Calculations with r2SCAN+D3(BJ) in VASP 6.6.1 supply the layer spacing and mean nearest-neighbour distance of 10 sheets that contain scandium, and these values make up the table below.

```
crystal                      form  layer spacing (Å)  mean nearest-neighbour distance (Å)
ScAgP2S6                 2 layers               6.46                               2.1534
ScAlCl6                  2 layers               5.87                               2.3473
ScCl3                    3 layers               5.90                               2.4902
ScSiTe3                  2 layers               7.18                               2.5562
ScInSe3                  3 layers               9.77                               2.5846
Sc2Te2S                  2 layers               9.92                               2.7110
ScSb3Te2Se4              2 layers               9.92                               2.7865
ScSbTe2Se                2 layers              10.04                               2.8531
ScSbTe3      parallel, Te over Sb              10.43                               2.9324
Sc2BiSbTe6               2 layers              10.38                               2.9343
```

On the whole, crystals with a larger layer spacing also have a larger mean nearest-neighbour distance. Consider, as a counterexample, ScAgP2S6 and ScAlCl6. The layer spacing is 6.46 Å for ScAgP2S6 and 5.87 Å for ScAlCl6, whereas the mean nearest-neighbour distance is 2.1534 Å and 2.3473 Å, so the mean nearest-neighbour distance of ScAgP2S6 is smaller despite its larger layer spacing. Among these crystals, Sc2BiSbTe6 has the largest mean nearest-neighbour distance and ScAgP2S6 the smallest.